Data for point defects in crystals that contain silicon: calculated distance to the site's neighbours and substitution energy

This table collects calculated distance to the site's neighbours and substitution energy for 10 point defects in crystals that contain silicon. The method throughout is PBEsol, and the program is VASP.

| crystal | crystal structure | defect | mean distance to neighbours (Å) | substitution energy (eV) |
|---|---|---|---|---|
| TaSiC2 | P3m1 | Sc-doped, cell of 48 atoms | 2.17 | -0.7 |
| Si4GeC3 | P-4m2 | B-doped, cell of 32 atoms | 1.95 | 0.1 |
| Ti3TaSi4 | Pmmm | Al-doped, cell of 32 atoms | 2.75 | 0.4 |
| CaSi2 | R-3m | Sn-doped, cell of 24 atoms | 2.55 | 0.5 |
| TiSi | Cmmm | Sb-doped, cell of 32 atoms | 2.85 | 1.1 |
| Si6Ge5Sn | P3m1 | Mn-doped, cell of 36 atoms | 2.49 | 1.6 |
| SiC | I-4m2 | B-doped, +1% biaxial strain in the (001) plane, cell of 54 atoms | 1.94 | 2.2 |
| NiSi2 | fluorite | Mg-doped, cell of 48 atoms | 2.53 | 3.9 |
| Si3Ge3N8 | P-6 | Bi-doped, cell of 28 atoms | 2.14 | 5.1 |
| TiSiO4 | Cmmm | Ag-doped, cell of 24 atoms | 2.04 | 9.2 |

No clear connection between the distance to the site's neighbours and the substitution energy can be seen in these data. Of the crystals listed, Ag-doped TiSiO4 has the highest substitution energy, at 9.2 eV, and Sc-doped TaSiC2 has the lowest substitution energy, at -0.7 eV. These energies describe neutral defects, where atoms are exchanged with the pure elements.